## Films with (100) faces: mean nearest-neighbour distance and surface energy

The mean nearest-neighbour distance and surface energy given here for 13 films with (100) faces are computed values. They come from MACE-MPA-0 calculations carried out with MACE.

```
crystal          crystal structure    film  mean nearest-neighbour distance (Å)  surface energy (J/m²)
GaIn2As2P(100)                Imm2   8.4 Å                               2.4781                  0.478
LaTaO4(100)                  I-4m2   8.0 Å                               2.0005                  0.497
HfTa2O6(100)                I4/mmm   7.1 Å                               1.9943                  0.673
YZnAsO(100)                 P4/nmm   7.9 Å                               2.3155                  0.871
PtRuO4(100)                   Cmmm  12.9 Å                               1.9727                  0.986
Fe2As(100)                  P4/nmm   8.9 Å                               2.4329                  1.150
FeRh2Sb(100)                I4/mmm   8.1 Å                               2.6791                  1.459
Ca2SnO4(100)                  Pbam   8.6 Å                               2.1508                  1.557
OsO2(100)                   rutile   4.5 Å                               1.9358                  1.579
LaOs2Si2(100)               I4/mmm   8.4 Å                               2.5284                  1.864
Ti4CN(100)                   I-4m2   8.3 Å                               2.0327                  2.057
TiWSi2(100)                   Imm2   7.7 Å                               2.5160                  2.127
Zr2Ti2NbN5(100)               C2/m   4.5 Å                               2.0405                  2.485
```

The surface energy of Zr2Ti2NbN5(100) is the highest in this set, at 2.485 J/m². At the other end, GaIn2As2P(100) has a surface energy of 0.478 J/m². The data give no sign of a systematic connection between surface energy and mean nearest-neighbour distance.